The table lists the band gap and lattice parameter a of 6 crystals of space group P4_2/nmc, calculated with vdW-DF-cx in SIESTA. The formula, not the calculation, gives the mean atomic mass.

| crystal | mean atomic mass (u) | band gap (eV) | a (Å) |
|---|---|---|---|
| ZrO2 | 41.1 | 3.916 | 3.60 |
| ZnCl2 | 45.4 | 3.866 | 3.68 |
| TiO2 | 26.6 | 2.400 | 3.38 |
| GeS2 | 45.6 | 0.866 | 3.51 |
| ZrS2 | 51.8 | 0.712 | 4.39 |
| ZrSe2 | 83.1 | 0.491 | 4.63 |

Crystals with a higher mean atomic mass mostly have a larger lattice parameter a. GeS2 and ZrO2 run against the tendency. GeS2 has the higher mean atomic mass, 45.6 u against 41.1 u, yet the smaller lattice parameter a, 3.51 Å against 3.60 Å. Of the crystals, 3 contain zirconium. Their mean lattice parameter a is 4.21 Å, against 3.52 Å for the rest.